### The density and volume per atom of crystals of space group Amm2

We calculated the density and volume per atom of 10 crystals of space group Amm2 with PBEsol in VASP. The table reports the results.

```
crystal     density (g/cm³)  volume per atom (Å³)
CdSnSb2                 5.7                34.448
Sr3Ca3Hg4               6.1                32.252
HgSn3Te3Se              7.1                29.799
Al11In                  3.3                17.066
Zr2VW3Si3              10.3                15.618
Al5Rh                   4.4                15.017
GaIn5N6                 7.1                14.159
ZnCdSn4O10              6.2                13.706
FeNi2MoP2               8.0                11.388
MgCuO2                  4.6                10.706
```

The volume per atom and the density show no clear relation in this table. Dividing the mean atomic mass by the volume per atom gives the density. If the mass is in u and the volume in Å³, the ratio must be multiplied by 1.6605 to obtain g/cm³. At 10.3 g/cm³, the density of Zr2VW3Si3 is the highest in the table. At the other end stands Al11In, with 3.3 g/cm³.